### Progress table: ionisation energy, electron affinity and minimum direct gap of sheets that contain antimony

Below are the ionisation energy, electron affinity and minimum direct gap for 8 sheets that contain antimony. I obtained every value from PBE+D3 calculations run in Quantum ESPRESSO. All structures were relaxed beforehand with PBE+D3(BJ), and I kept them fixed for the calculations reported here.

```
crystal            form  ionisation energy (eV)  electron affinity (eV)  minimum direct gap (eV)
Sb2TeSe2       2 layers                   5.074                    4.63                      0.5
BiSbTe3        2 layers                   4.796                    4.34                      0.5
Sb2S3          2 layers                   5.607                    5.12                      0.5
BiSbTe2Se      2 layers                   4.879                    4.45                      0.5
BiSbTeSe2      2 layers                   5.308                    4.75                      0.6
Bi3SbTe6   single layer                   5.217                    4.28                      1.2
SbBr3          2 layers                   6.591                    4.23                      2.4
BiSbI6     single layer                   6.202                    3.89                      2.5
```

I see a general tendency for a larger electron affinity to go with a smaller minimum direct gap. I note an exception in BiSbTeSe2 compared with BiSbTe3: its electron affinity is larger (4.75 eV versus 4.34 eV), while its minimum direct gap is larger (0.6 eV versus 0.5 eV). Averaged over the 5 crystals that contain tellurium, the minimum direct gap is 0.7 eV. For the rest it is 1.8 eV.